## Crystals of the Cu3Au type: calculated mean nearest-neighbour distance and Young's modulus

Here I collect 16 crystals of the Cu3Au type and give their mean nearest-neighbour distance and Young's modulus, each calculated with PET-OMat-S using UPET 0.3.1.

| crystal | mean nearest-neighbour distance (Å) | Young's modulus (GPa) |
|---|---|---|
| AcLa3 | 3.802 | 26.28 |
| Mg3Sn | 3.168 | 48.53 |
| Ag3Sb | 3.032 | 64.42 |
| ScAl3 | 2.903 | 146.05 |
| Ag3Pt | 2.888 | 97.97 |
| MgPd3 | 2.806 | 84.34 |
| AlMo3 | 2.797 | 125.86 |
| Pd3Ru | 2.760 | 199.42 |
| CuPt3 | 2.751 | 182.38 |
| CuIr3 | 2.712 | 214.20 |
| InFe3 | 2.696 | 140.75 |
| RhRu3 | 2.695 | 449.26 |
| CoIr3 | 2.683 | 417.54 |
| Ni3Pt | 2.578 | 233.52 |
| NbCo3 | 2.577 | 276.73 |
| Co3Ni | 2.483 | 243.49 |

Crystals with a larger mean nearest-neighbour distance mostly have a lower Young's modulus. Pd3Ru and InFe3 go against this: with 2.760 Å against 2.696 Å, Pd3Ru has the larger mean nearest-neighbour distance, while its Young's modulus (199.42 GPa) is higher than that of InFe3 (140.75 GPa). The same kind of exception occurs with RhRu3 and Co3Ni. Although RhRu3 has a larger mean nearest-neighbour distance (2.695 Å, versus 2.483 Å for Co3Ni), its Young's modulus is higher, namely 449.26 GPa versus 243.49 GPa. The largest mean nearest-neighbour distance in the table belongs to AcLa3, at 3.802 Å, and the smallest to Co3Ni, at 2.483 Å.